Point defects in crystals that contain sulfur: distance to the site's neighbours and substitution energy

Using PBE+D3(BJ) in VASP, we obtained the distance to the site's neighbours and substitution energy of 12 point defects in crystals that contain sulfur. The table shows them.

| crystal | crystal structure | defect | mean distance to neighbours (Å) | substitution energy (eV) |
|---|---|---|---|---|
| In4Te2SeS | P3m1 | Br-doped, cell of 32 atoms | 2.87 | 0.4 |
| Sn2TeSeS2 | P3m1 | Sb-doped, −0.75% biaxial strain in the (0001) plane, cell of 24 atoms | 2.86 | 0.1 |
| NbSeS | P-6m2 | I-doped, cell of 24 atoms | 2.82 | -0.3 |
| In4Se3S | P3m1 | Ge-doped, cell of 32 atoms | 2.62 | 1.3 |
| Pt2TeS3 | P3m1 | Cl-doped, cell of 24 atoms | 2.61 | 0.2 |
| ZrHfSeS3 | P3m1 | P-doped, cell of 36 atoms | 2.55 | 2.2 |
| VWTe2S2 | P-6m2 | Br-doped, cell of 24 atoms | 2.52 | -1.0 |
| TaMoS4 | P-3m1 | P-doped, cell of 36 atoms | 2.46 | 2.2 |
| ReW2MoS8 | Pmm2 | Ta-doped, cell of 24 atoms | 2.44 | -2.2 |
| Ti2Sn2SeS7 | P3m1 | Al-doped, cell of 36 atoms | 2.42 | -0.9 |
| W3MoS8 | Pmm2 | P-doped, cell of 24 atoms | 2.42 | 1.8 |
| WMo3S8 | Pmm2 | Fe-doped, cell of 24 atoms | 2.32 | 2.8 |

Substitution energy and distance to the site's neighbours vary without a clear pattern across the table. The highest substitution energy in the table belongs to Fe-doped WMo3S8 (2.8 eV). The lowest substitution energy belongs to Ta-doped ReW2MoS8 (-2.2 eV).

Defect energies are for neutral defects, with atoms exchanged with the pure elements.